# Calculated formation energy, mean nearest-neighbour distance and density of crystals that contain magnesium

To get a feel for how such data can be read, we start from a table of 14 crystals that contain magnesium. Their formation energy, mean nearest-neighbour distance and density were calculated with PET-MAD-S 1.6+D3(BJ) in UPET 0.3.1. One column needs no calculation at all: the mean atomic mass comes straight from the formula of each crystal.

```
crystal             formation energy (eV/atom)  mean nearest-neighbour distance (Å)  mean atomic mass (u)  density (g/cm³)
CsMgBr3 (P6_3/mmc)                     -2.0951                                2.886                 79.39              4.1
MgZnCl4 (P2/m)                         -1.8102                                2.470                 38.58              3.0
Mg3CdSe4 (Cm)                          -1.2879                                2.570                 62.65              3.9
MgZnSeS (P3m1)                         -1.2496                                2.419                 50.18              3.7
MgZn3S4 (P3m1)                         -1.2115                                2.337                 43.59              3.6
MgScTe2I (I-4m2)                       -1.1028                                2.830                 90.27              4.4
MgHgI4 (P2_1/m)                        -1.0038                                2.760                122.08              5.1
MgZnHgS3 (P3m1)                        -0.9878                                2.406                 64.41              4.8
MgCd4Se4S (Imm2)                       -0.9191                                2.584                 82.19              5.0
Mg4HgTe5 (Imm2)                        -0.8871                                2.781                 93.58              4.6
MgZn2CdTe4 (Pm)                        -0.6766                                2.669                 97.23              5.3
MgCdHgTe3 (C222)                       -0.5989                                2.798                120.02              5.8
MgAg2GeTeS3 (Cc)                       -0.5804                                2.369                 67.06              4.7
Mg2CdHg3Te6 (C2)                       -0.5382                                2.798                127.37              6.2
```

Reading down the column, we find that the formation energy is highest for Mg2CdHg3Te6, at -0.5382 eV/atom, and lowest for CsMgBr3, at -2.0951 eV/atom. The formation energy and the density generally go up together here: where the formation energy is higher, the density is usually higher too. The comparison of MgZn3S4 with CsMgBr3 goes against the trend. Although MgZn3S4 has the higher formation energy of the two, -1.2115 eV/atom rather than -2.0951 eV/atom, its density is lower: 3.6 g/cm³ against 4.1 g/cm³. Likewise, Mg4HgTe5 and MgHgI4 do not follow the pattern. With -0.8871 eV/atom, Mg4HgTe5 has the higher formation energy, compared with -1.0038 eV/atom for MgHgI4, and yet the density of Mg4HgTe5, which is 4.6 g/cm³, is lower than that of MgHgI4, which is 5.1 g/cm³. If we separate the crystals that contain tellurium from the others, we find a mean formation energy of -0.7307 eV/atom for these 6 and -1.3206 eV/atom for the remaining ones.

It is worth remembering that such calculations say nothing about whether each of these crystals can be produced, and a few of them exist only on paper.